This table collects calculated maximum atomic spin moment and gap between filled and empty levels for 12 point defects in crystals that contain hydrogen, obtained with PBE0@PBE in GPAW 26.7.0. Before these calculations, the structures were relaxed with PBEsol.

| crystal | crystal structure | defect | max. spin moment of an atom (μB) | gap between filled and empty levels (eV) |
|---|---|---|---|---|
| CsRb3H4 | Pm-3m | H interstitial, cell of 33 atoms | 0.029 | 1.3 |
| Sr2MgH6 | P-3m1 | H vacancy, cell of 26 atoms | 0.036 | 1.8 |
| BaGaBH2O3 | P6_3/m | 16.7% Ge | 0.129 | 2.0 |
| Sr2H2BrCl | P4mm | H vacancy, cell of 23 atoms | 0.041 | 2.2 |
| CaH12I2O6 | P321 | S-doped, cell of 42 atoms | 0.380 | 2.3 |
| LiH2N | I-4 | S-doped, cell of 32 atoms | 0.168 | 2.7 |
| NaBH4 | P4_2/nmc | Na vacancy, cell of 23 atoms | 0.075 | 2.9 |
| CsPH2O4 | P2_1/m | H vacancy (1-fold site), cell of 31 atoms | 0.339 | 3.0 |
| NaHO | Pbcm | H vacancy, cell of 23 atoms | 0.461 | 3.1 |
| Mg3H2Cl4 | I4/mmm | Mg vacancy (6-fold site), cell of 35 atoms | 0.244 | 3.9 |
| CsHF2 | I4/mcm | H vacancy, cell of 31 atoms | 0.377 | 5.1 |
| NaH3SO5 | Cc | 10% N | 0.331 | 5.3 |

Of all entries, the H vacancy in NaHO has the largest maximum atomic spin moment (0.461 μB) and the H interstitial in CsRb3H4 the smallest maximum atomic spin moment (0.029 μB). A larger gap between filled and empty levels mostly goes with a larger maximum atomic spin moment in this table. The Mg vacancy in Mg3H2Cl4 has a larger gap between filled and empty levels than S-doped CaH12I2O6, 3.9 eV against 2.3 eV. Its maximum atomic spin moment is nevertheless smaller, 0.244 μB against 0.380 μB. NaH3SO5 with 10% N and the H vacancy in NaHO also depart from the tendency. Although NaH3SO5 with 10% N has the larger gap between filled and empty levels of the two (5.3 eV against 3.1 eV), its maximum atomic spin moment of 0.331 μB is smaller than the 0.461 μB found for the H vacancy in NaHO. Averaged over the 5 crystals that contain oxygen, the maximum atomic spin moment is 0.328 μB. The remaining crystals average 0.139 μB.